### Computed band gap, net spin moment per atom and volume per atom of selected crystals that contain zirconium

For 7 crystals that contain zirconium, the band gap, net spin moment per atom and volume per atom given here were calculated with r2SCAN+rVV10, using the unnamed plane-wave code.

| crystal | structure | band gap (eV) | net moment per atom (μB) | volume per atom (Å³) |
|---|---|---|---|---|
| ZrFe6Ge4 | R-3m | 0.0 | 1.47 | 13.633 |
| Ba2ZrMnO6 | P4/mmm | 0.2 | 0.30 | 13.180 |
| ZrVO4 | Pc | 0.4 | 0.17 | 10.638 |
| ZrNiF6 | Fm-3m | 3.4 | 0.25 | 15.859 |
| ZrVF6 | Fm-3m | 1.7 | 0.00 | 16.704 |
| Zr2VWO8 | Cmmm | 0.0 | 0.25 | 11.952 |
| La2ZrCoO6 | Fm-3m | 0.0 | 0.30 | 12.905 |

In general, a larger net spin moment per atom goes together with a smaller band gap in this set, although the relation is not strict. The tendency does not hold for Ba2ZrMnO6 and Zr2VWO8. With a net spin moment per atom of 0.30 μB, Ba2ZrMnO6 exceeds Zr2VWO8 (0.25 μB) in this respect, but its band gap of 0.2 eV is larger than that of Zr2VWO8, which is 0.0 eV. Of all entries, the net spin moment per atom is largest for ZrFe6Ge4 and smallest for ZrVF6, the values being 1.47 μB and 0.00 μB respectively.